# Table of distance to the site's neighbours and substitution energy for point defects in crystals that contain silicon

The table below lists the distance to the site's neighbours and substitution energy of 10 point defects in crystals that contain silicon, as calculated with PBE in VASP.

```json
[
  {"crystal": "CaAlSi", "crystal structure": "P-6m2", "defect": "Ge-doped, cell of 24 atoms", "mean distance to neighbours (Å)": 2.458, "substitution energy (eV)": -0.172},
  {"crystal": "Si2GeSn", "crystal structure": "P3m1", "defect": "Bi-doped, cell of 32 atoms", "mean distance to neighbours (Å)": 2.764, "substitution energy (eV)": 0.859},
  {"crystal": "Zr4Pt3RuSi4", "crystal structure": "Pm", "defect": "As-doped, cell of 24 atoms", "mean distance to neighbours (Å)": 2.718, "substitution energy (eV)": 0.355},
  {"crystal": "Si3Ge9N16", "crystal structure": "P1", "defect": "Al-doped, cell of 28 atoms", "mean distance to neighbours (Å)": 1.860, "substitution energy (eV)": -0.976},
  {"crystal": "Mg4SiGeO8", "crystal structure": "P3m1", "defect": "Sn-doped, cell of 28 atoms", "mean distance to neighbours (Å)": 2.433, "substitution energy (eV)": 3.826},
  {"crystal": "SiGeO4", "crystal structure": "C222_1", "defect": "P-doped, cell of 24 atoms", "mean distance to neighbours (Å)": 2.259, "substitution energy (eV)": 5.060},
  {"crystal": "SiC", "crystal structure": "zinc blende", "defect": "P-doped, cell of 54 atoms", "mean distance to neighbours (Å)": 1.835, "substitution energy (eV)": 1.344},
  {"crystal": "NbSiC2", "crystal structure": "P6_3mc", "defect": "P-doped, cell of 32 atoms", "mean distance to neighbours (Å)": 2.278, "substitution energy (eV)": -0.182},
  {"crystal": "IrSi", "crystal structure": "Pnma", "defect": "As-doped, cell of 32 atoms", "mean distance to neighbours (Å)": 2.626, "substitution energy (eV)": 0.902},
  {"crystal": "Si3Ge2Sn2C3", "crystal structure": "P3m1", "defect": "As-doped, cell of 30 atoms", "mean distance to neighbours (Å)": 2.099, "substitution energy (eV)": 1.378}
]
```

No crystal in the table exceeded Bi-doped Si2GeSn in distance to the site's neighbours (2.764 Å), and none fell below P-doped SiC (1.835 Å). Across these crystals, the distance to the site's neighbours varied without any evident pattern with respect to the substitution energy. For the 3 crystals in the table that contain carbon, the distance to the site's neighbours averaged 2.071 Å. The remaining crystals averaged 2.445 Å.

Each defect was neutral, and its energy was defined for atoms exchanged with the pure elements.